For 8 point defects in crystals that contain silicon, distance to the site's neighbours, change in volume per atom and density of states near the Fermi level were calculated with PBE using CP2K 2026.2. The results are given below.

| crystal | crystal structure | defect | mean distance to neighbours (Å) | change in volume (%) | DOS within 0.4 eV of the Fermi level (states/eV per atom) |
|---|---|---|---|---|---|
| Ti3TaSi4 | Pmmm | 16.7% Zr | 2.88 | 2.667 | 0.6 |
| Ti2PtIrSi4 | Pm | 12.5% Hf, +1.5% biaxial strain in the (100) plane | 2.85 | 0.881 | 0.5 |
| WSi2 | I4/mmm | 20% Ti | 2.62 | 0.657 | 0.3 |
| LaPt2Si2 | P4/nmm | 12.5% Ge | 2.53 | 0.954 | 0.5 |
| Si3C | P-4m2 | 16.7% Sb | 2.52 | 8.610 | 0.2 |
| CoSi2 | fluorite | 25% Pd | 2.46 | 6.292 | 0.3 |
| Ni2RuSi6 | P-3m1 | 25% Fe | 2.33 | −0.540 | 0.4 |
| Si7Ge3C4 | Imm2 | 25% N | 2.10 | 2.192 | 0.2 |

Crystals with a higher density of states near the Fermi level tend to have a larger distance to the site's neighbours as well. Ni2RuSi6 with 25% Fe and Si3C with 16.7% Sb do not follow this tendency. Ni2RuSi6 with 25% Fe has the higher density of states near the Fermi level (0.4 states/eV per atom against 0.2 states/eV per atom), but its distance to the site's neighbours is smaller (2.33 Å against 2.52 Å).